The rows hold 14 crystals that contain silver. Their density of states near the Fermi level and Fermi velocity are calculated values, obtained with PBEsol in VASP. The geometries come from an earlier relaxation with PBE. Unlike the other values, mean atomic mass is taken directly from the formula.

```json
[
  {"crystal": "Li2AgSn", "structure": "F-43m", "DOS within 0.2 eV of the Fermi level (states/eV per atom)": 0.3, "mean atomic mass (u)": 60.12, "mean Fermi velocity (×10⁵ m/s)": 9.83},
  {"crystal": "AgAu", "structure": "R-3m", "DOS within 0.2 eV of the Fermi level (states/eV per atom)": 0.3, "mean atomic mass (u)": 152.42, "mean Fermi velocity (×10⁵ m/s)": 13.06},
  {"crystal": "LiAg", "structure": "NiAs type", "DOS within 0.2 eV of the Fermi level (states/eV per atom)": 0.3, "mean atomic mass (u)": 57.41, "mean Fermi velocity (×10⁵ m/s)": 10.25},
  {"crystal": "Li2Ag", "structure": "R3m", "DOS within 0.2 eV of the Fermi level (states/eV per atom)": 0.4, "mean atomic mass (u)": 40.58, "mean Fermi velocity (×10⁵ m/s)": 8.74},
  {"crystal": "AlAg", "structure": "C2/m", "DOS within 0.2 eV of the Fermi level (states/eV per atom)": 0.4, "mean atomic mass (u)": 67.43, "mean Fermi velocity (×10⁵ m/s)": 9.44},
  {"crystal": "In2Ag", "structure": "I4/mmm", "DOS within 0.2 eV of the Fermi level (states/eV per atom)": 0.4, "mean atomic mass (u)": 112.50, "mean Fermi velocity (×10⁵ m/s)": 11.49},
  {"crystal": "In2AgSn", "structure": "P4/mmm", "DOS within 0.2 eV of the Fermi level (states/eV per atom)": 0.4, "mean atomic mass (u)": 114.05, "mean Fermi velocity (×10⁵ m/s)": 7.98},
  {"crystal": "Ti2Ag", "structure": "I4/mmm", "DOS within 0.2 eV of the Fermi level (states/eV per atom)": 0.7, "mean atomic mass (u)": 67.87, "mean Fermi velocity (×10⁵ m/s)": 3.29},
  {"crystal": "TiAlAgRu", "structure": "F-43m", "DOS within 0.2 eV of the Fermi level (states/eV per atom)": 0.8, "mean atomic mass (u)": 70.95, "mean Fermi velocity (×10⁵ m/s)": 3.65},
  {"crystal": "Fe2CoAg", "structure": "Pmmm", "DOS within 0.2 eV of the Fermi level (states/eV per atom)": 0.8, "mean atomic mass (u)": 69.62, "mean Fermi velocity (×10⁵ m/s)": 2.99},
  {"crystal": "CoCu2Ag", "structure": "C2/m", "DOS within 0.2 eV of the Fermi level (states/eV per atom)": 0.9, "mean atomic mass (u)": 73.47, "mean Fermi velocity (×10⁵ m/s)": 2.87},
  {"crystal": "CoAg", "structure": "R-3m", "DOS within 0.2 eV of the Fermi level (states/eV per atom)": 1.1, "mean atomic mass (u)": 83.40, "mean Fermi velocity (×10⁵ m/s)": 3.20},
  {"crystal": "CoAgPdPt", "structure": "Pmmm", "DOS within 0.2 eV of the Fermi level (states/eV per atom)": 1.4, "mean atomic mass (u)": 117.08, "mean Fermi velocity (×10⁵ m/s)": 2.51},
  {"crystal": "Ti3Ag", "structure": "Cu3Au type", "DOS within 0.2 eV of the Fermi level (states/eV per atom)": 1.8, "mean atomic mass (u)": 62.87, "mean Fermi velocity (×10⁵ m/s)": 1.65}
]
```

The Fermi velocity ranges from 1.65 ×10⁵ m/s for Ti3Ag to 13.06 ×10⁵ m/s for AgAu. Where the Fermi velocity is higher, the density of states near the Fermi level is mostly lower. Exceptions exist. Take In2Ag: its Fermi velocity, 11.49 ×10⁵ m/s, is higher than that of Li2AgSn, 9.83 ×10⁵ m/s. Yet its density of states near the Fermi level, 0.4 states/eV per atom, is higher than that of Li2AgSn, 0.3 states/eV per atom.